Results for crystals of space group Cm that contain sulfur: minimum optical phonon frequency, Debye temperature, longitudinal speed of sound and bulk modulus

This table contains minimum optical phonon frequency, Debye temperature, longitudinal speed of sound and bulk modulus of 18 crystals of space group Cm that contain sulfur, computed at the PET-MAD-S 1.6 level with UPET 0.3.1.

<table>
<tr><th>crystal</th><th>min. optical phonon at Γ (cm⁻¹)</th><th>elastic Debye temperature (K)</th><th>longitudinal speed of sound (km/s)</th><th>bulk modulus (GPa)</th></tr>
<tr><td>Rb2K2Se3S3</td><td>42.88</td><td>176</td><td>2.99</td><td>16.2</td></tr>
<tr><td>AlGaS3</td><td>73.70</td><td>412</td><td>6.13</td><td>77.0</td></tr>
<tr><td>Hg4TeS3</td><td>13.83</td><td>143</td><td>2.92</td><td>47.4</td></tr>
<tr><td>Cu5TeS4</td><td>35.35</td><td>245</td><td>4.63</td><td>85.1</td></tr>
<tr><td>Zn7Te5SeS</td><td>47.75</td><td>245</td><td>3.97</td><td>51.0</td></tr>
<tr><td>Zn10TeSe8S</td><td>49.87</td><td>278</td><td>4.36</td><td>60.1</td></tr>
<tr><td>Cd10TeSe8S</td><td>29.53</td><td>181</td><td>3.51</td><td>47.4</td></tr>
<tr><td>Zn2CdHgS4</td><td>27.82</td><td>235</td><td>4.16</td><td>63.5</td></tr>
<tr><td>Rb2Na2Se3S3</td><td>15.07</td><td>194</td><td>3.19</td><td>18.9</td></tr>
<tr><td>VGaSb4S10</td><td>28.15</td><td>214</td><td>3.35</td><td>25.3</td></tr>
<tr><td>Zn3Te2S</td><td>50.55</td><td>252</td><td>4.10</td><td>54.0</td></tr>
<tr><td>Cd7Te5SeS</td><td>23.46</td><td>159</td><td>3.22</td><td>40.8</td></tr>
<tr><td>Hg10TeSe8S</td><td>15.62</td><td>139</td><td>2.84</td><td>45.4</td></tr>
<tr><td>Mg5Zn3Se4S4</td><td>47.22</td><td>302</td><td>5.04</td><td>56.5</td></tr>
<tr><td>Sn4Se5S3</td><td>55.49</td><td>243</td><td>3.78</td><td>41.7</td></tr>
<tr><td>Hg4Se3S</td><td>19.39</td><td>145</td><td>2.93</td><td>47.9</td></tr>
<tr><td>Mg2ZnSeS2</td><td>82.46</td><td>323</td><td>5.38</td><td>59.5</td></tr>
<tr><td>Zn3CdSeS3</td><td>51.59</td><td>285</td><td>4.70</td><td>67.0</td></tr>
</table>

Mg2ZnSeS2 shows the highest minimum optical phonon frequency of the table and Hg4TeS3 the lowest. Where the Debye temperature is higher, the minimum optical phonon frequency is usually higher too. One exception is given by Mg5Zn3Se4S4 and Sn4Se5S3, with values of Debye temperature of 302 K and 243 K and values of minimum optical phonon frequency of 47.22 cm⁻¹ and 55.49 cm⁻¹. Here the crystal with the higher Debye temperature, Mg5Zn3Se4S4, has the lower minimum optical phonon frequency.